### Crystals that contain niobium and their Drude plasma energy and bulk modulus

We worked through 9 crystals that contain niobium in VASP 6.6.1, computing the Drude plasma energy and bulk modulus of each with PBE, and the results went into the table below.

```
crystal           Drude plasma energy (eV)  bulk modulus (GPa)
NbMo2 (I4/mmm)                        7.22               230.3
TaNb3 (Fm-3m)                         8.83               176.9
Nb3W (Fm-3m)                          8.44               200.6
TaNb (CsCl type)                      8.86               183.5
TaNbC2 (P4/mmm)                       7.65               313.5
NbC (rock salt)                       7.44               301.9
Nb3V (Fm-3m)                          7.89               170.4
NbAlW2 (Heusler)                      5.71               211.6
NbMoCN (P3m1)                         3.40               314.5
```

The highest Drude plasma energy in the table belonged to TaNb (8.86 eV), and the lowest Drude plasma energy belonged to NbMoCN (3.40 eV). Crystals whose bulk modulus was higher usually had a Drude plasma energy that was lower, with some exceptions. One exception was TaNbC2 against NbAlW2. TaNbC2 had the higher bulk modulus (313.5 GPa against 211.6 GPa), yet its Drude plasma energy was higher, 7.65 eV against 5.71 eV. TaNb and Nb3V broke the pattern too: TaNb had the higher bulk modulus, 183.5 GPa against 170.4 GPa, yet its Drude plasma energy was higher, 8.86 eV against 7.89 eV. The 3 crystals that contain tantalum had a mean Drude plasma energy of 8.45 eV, compared with 6.68 eV for the others. TaNbC2 and NbMoCN had nearly the same bulk modulus, 313.5 GPa and 314.5 GPa, but clearly different Drude plasma energies, 7.65 eV and 3.40 eV.